Crystals that contain nitrogen: mean nearest-neighbour distance and minimum direct gap

This log entry collects the mean nearest-neighbour distance and minimum direct gap of 14 crystals that contain nitrogen, calculated at the LDA level in VASP.

| crystal | structure | mean nearest-neighbour distance (Å) | minimum direct gap (eV) |
|---|---|---|---|
| Al3Ga5N8 | Pmm2 | 1.8834 | 2.2 |
| Sc3GaN4 | Cmmm | 2.1662 | 0.3 |
| CaMg2N2 | P-3m1 | 2.1860 | 2.4 |
| CdCN2 | R-3m | 1.5043 | 2.4 |
| Y3AlN4 | R-3m | 2.3036 | 1.0 |
| Y3GaN4 | R-3m | 2.3193 | 1.2 |
| Al4InBN6 | P3m1 | 1.8178 | 1.4 |
| Sc2InN3 | P3m1 | 2.0824 | 1.8 |
| Si3N4 | I-43d | 1.7394 | 4.2 |
| ScIn5N6 | P31m | 2.1123 | 0.8 |
| B6AsN5 | P-62m | 1.4994 | 0.6 |
| B4AsN3 | P-6m2 | 1.6099 | 0.4 |
| Sr2HN | R-3m | 2.5969 | 1.8 |
| Sc3BN4 | P3m1 | 1.8728 | 2.6 |

Looking down the minimum direct gap column, the values run from 0.3 eV for Sc3GaN4 to 4.2 eV for Si3N4. Knowing the mean nearest-neighbour distance of a crystal here says little about its minimum direct gap. A pair worth recording: Sc3GaN4 and CaMg2N2, nearly matched in mean nearest-neighbour distance (2.1662 Å, 2.1860 Å) but clearly apart in minimum direct gap (0.3 eV, 2.4 eV).